## The minimum direct gap, isotopically pure lattice thermal conductivity at 300 K, maximum zone-centre phonon frequency without LO shift and formation energy of crystals that contain gallium from calculation

Using the unnamed code, I obtained the minimum direct gap, isotopically pure lattice thermal conductivity at 300 K, maximum zone-centre phonon frequency without LO shift and formation energy of 8 crystals that contain gallium at the PBEsol level. These calculated values are listed in the table.

```json
[
  {"crystal": "GaIn3P4", "structure": "Pmm2", "minimum direct gap (eV)": 0.72, "lattice thermal conductivity at 300 K, single isotopes (W/(m K))": 37.3, "max. phonon at Γ, no LO shift (cm⁻¹)": 349.52, "formation energy (eV/atom)": -0.244},
  {"crystal": "GaIn6P7", "structure": "R3m", "minimum direct gap (eV)": 0.46, "lattice thermal conductivity at 300 K, single isotopes (W/(m K))": 34.2, "max. phonon at Γ, no LO shift (cm⁻¹)": 356.76, "formation energy (eV/atom)": -0.222},
  {"crystal": "Ga2O3", "structure": "P6_3/mmc", "minimum direct gap (eV)": 2.09, "lattice thermal conductivity at 300 K, single isotopes (W/(m K))": 6.4, "max. phonon at Γ, no LO shift (cm⁻¹)": 695.92, "formation energy (eV/atom)": -1.865},
  {"crystal": "GaAlAs2", "structure": "Pmn2_1", "minimum direct gap (eV)": 1.02, "lattice thermal conductivity at 300 K, single isotopes (W/(m K))": 30.1, "max. phonon at Γ, no LO shift (cm⁻¹)": 353.08, "formation energy (eV/atom)": -0.367},
  {"crystal": "InGaZnO4", "structure": "R3m", "minimum direct gap (eV)": 1.17, "lattice thermal conductivity at 300 K, single isotopes (W/(m K))": 21.3, "max. phonon at Γ, no LO shift (cm⁻¹)": 625.76, "formation energy (eV/atom)": -1.704},
  {"crystal": "Zn2GaIn3O8", "structure": "R-3m", "minimum direct gap (eV)": 1.44, "lattice thermal conductivity at 300 K, single isotopes (W/(m K))": 13.5, "max. phonon at Γ, no LO shift (cm⁻¹)": 602.72, "formation energy (eV/atom)": -1.616},
  {"crystal": "GaCd2AgSe4", "structure": "I-42m", "minimum direct gap (eV)": 0.32, "lattice thermal conductivity at 300 K, single isotopes (W/(m K))": 2.4, "max. phonon at Γ, no LO shift (cm⁻¹)": 233.67, "formation energy (eV/atom)": -0.488},
  {"crystal": "AlGaIn2As4", "structure": "P-4m2", "minimum direct gap (eV)": 0.23, "lattice thermal conductivity at 300 K, single isotopes (W/(m K))": 16.0, "max. phonon at Γ, no LO shift (cm⁻¹)": 351.44, "formation energy (eV/atom)": -0.263}
]
```

- As a rule, though not without exception, a crystal with a higher maximum zone-centre phonon frequency without LO shift also has a larger minimum direct gap here.
- An exception is GaIn6P7: its maximum zone-centre phonon frequency without LO shift of 356.76 cm⁻¹ is higher than that of GaIn3P4 (349.52 cm⁻¹), but its minimum direct gap is smaller, 0.46 eV compared with 0.72 eV.
- The mean minimum direct gap is 1.57 eV among the 3 crystals that contain oxygen and 0.55 eV among those that do not.

I note that such calculations cannot tell whether each of these crystals can actually be made, and some exist only as hypothetical structures.